Using SIESTA 5.4.2 with LDA, I calculated the mean nearest-neighbour distance and band gap of 17 crystals of space group R3, as listed below. LDA usually gives band gaps below those found in measurements.

\begin{tabular}{lrr}
\hline
crystal & mean nearest-neighbour distance (Å) & band gap (eV) \\
\hline
TaVH2S6 & 1.93 & 0.0 \\
Ti2Al9NiPt3 & 2.51 & 0.0 \\
SiGe7 & 2.43 & 0.0 \\
Co6NiPtSi8 & 2.30 & 0.0 \\
ZrHfTiSe6 & 2.58 & 0.0 \\
GaIn6Sb7 & 2.75 & 0.0 \\
TaBiH2S6 & 2.01 & 0.0 \\
VCr3Si4 & 2.29 & 0.0 \\
TiAl9Ni2Pt3 & 2.47 & 0.0 \\
FeRuBi2O6 & 2.06 & 0.0 \\
Co6NiPdSi8 & 2.30 & 0.0 \\
NaNb2AgO6 & 2.00 & 1.7 \\
Na2TaNbO6 & 2.00 & 2.6 \\
Al3Ga3WO12 & 1.88 & 3.0 \\
YScAl2O6 & 1.95 & 4.4 \\
Y3ScO6 & 2.14 & 4.5 \\
ScAl2GaO6 & 1.88 & 4.6 \\
\hline
\end{tabular}

The band gap and the mean nearest-neighbour distance tended to move in opposite directions: where the band gap was larger, the mean nearest-neighbour distance was mostly smaller. One exception was Y3ScO6: its band gap was larger than that of TaVH2S6 (4.5 eV against 0.0 eV), yet its mean nearest-neighbour distance was larger (2.14 Å against 1.93 Å).